The net spin moment per atom and density of states near the Fermi level of films with (101) faces

What follows is a table of 8 films with (101) faces. For each, the net spin moment per atom and density of states near the Fermi level come from calculations with HSE06, carried out in the unnamed plane-wave code. Before these calculations, each structure was relaxed with another method, PBEsol.

\begin{tabular}{lrrrr}
\hline
crystal & crystal structure & film & net moment per atom (μB) & DOS within 0.2 eV of the Fermi level (states/eV per atom) \\
\hline
MnAl(101) & P4/mmm & 12.8 Å & 1.720 & 0.382 \\
FeBi2(101) & I4/mcm & 4.4 Å & 1.054 & 0.304 \\
NbMnIr2(101) & – & 9 Å, Mn at the surface & 0.945 & 0.639 \\
NbVIr2(101) & – & 9 Å, V at the surface & 0.457 & 0.495 \\
Nb3V2Rh5(101) & – & 11 Å, V at the surface & 0.426 & 0.510 \\
Al9Co8Ru2Ge(101) & – & 11 Å, Ge at the surface & 0.321 & 0.251 \\
Ti2Co(101) & I4/mmm & 11.3 Å & 0.249 & 0.497 \\
NbNiGe2(101) & P4/nmm & 10.1 Å & 0.186 & 0.344 \\
\hline
\end{tabular}

Among these crystals, no consistent link between the net spin moment per atom and the density of states near the Fermi level stands out. Of all the crystals in the table, NbMnIr2(101) has the highest density of states near the Fermi level, at 0.639 states/eV per atom, and Al9Co8Ru2Ge(101) has the lowest, at 0.251 states/eV per atom.